Crystals of space group Pmmm: calculated mean nearest-neighbour distance and formation energy

Below are 9 crystals of space group Pmmm. For each one, SIESTA calculations at the PBEsol level give the mean nearest-neighbour distance and formation energy shown.

\begin{tabular}{lrr}
\hline
crystal & mean nearest-neighbour distance (Å) & formation energy (eV/atom) \\
\hline
LiAlPbBi2 & 2.915 & 0.1988 \\
LiAlPbAs2 & 2.649 & -0.0260 \\
KLaSi4 & 2.666 & -0.2599 \\
Zn4Ni2PdPt & 2.535 & -0.4038 \\
Ti3NbSi2Ge2 & 2.603 & -0.5022 \\
MgZnCdSnO4 & 2.316 & -1.4584 \\
Ba2LaCu3O7 & 2.105 & -1.9680 \\
Ba2LuCu3O7 & 2.074 & -1.9767 \\
BaZrHfPbO6 & 2.244 & -3.0836 \\
\hline
\end{tabular}

Of all entries, LiAlPbBi2 shows the largest mean nearest-neighbour distance (2.915 Å) and Ba2LuCu3O7 the smallest (2.074 Å). You can see a tendency for the mean nearest-neighbour distance to be larger where the formation energy is higher. The tendency breaks for LiAlPbAs2 and KLaSi4. With −0.0260 eV/atom against −0.2599 eV/atom, the formation energy of LiAlPbAs2 is higher, yet its mean nearest-neighbour distance (2.649 Å) is smaller than that of KLaSi4 (2.666 Å).